### Crystals of space group Cm: density and mean nearest-neighbour distance

Below you'll find density and mean nearest-neighbour distance of 9 crystals of space group Cm, as calculated with SevenNet-l3i5 in SevenNet 0.13.0. The column for mean atomic mass doesn't depend on the calculations at all, only on the formula.

```
crystal     density (g/cm³)  mean atomic mass (u)  mean nearest-neighbour distance (Å)
Ta3NbN4O4             7.558                  63.0                                 1.96
BaSr3Sn2O8            5.726                  54.7                                 2.20
BaSrZrHfO6            6.697                  59.1                                 2.21
La4Se3SO4             5.945                  74.1                                 2.38
TaNbAsP               9.270                  94.9                                 2.57
NiCuAgPd              9.855                  84.1                                 2.65
Cd3Te2Se              5.418                 111.9                                 2.77
GaIn4Sb5              5.369                 113.8                                 2.80
NaLiY2Te4             4.855                  89.8                                 3.01
```

NaLiY2Te4 has the largest mean nearest-neighbour distance here (3.01 Å), and Ta3NbN4O4 the smallest (1.96 Å). Mostly, the crystals with a higher mean atomic mass also show a larger mean nearest-neighbour distance. Cd3Te2Se goes against this: its mean atomic mass is higher than that of NaLiY2Te4 (111.9 u against 89.8 u), yet its mean nearest-neighbour distance is smaller, 2.77 Å against 3.01 Å.

Calculations like these do not show whether all of these crystals can actually be made, and some exist only on paper.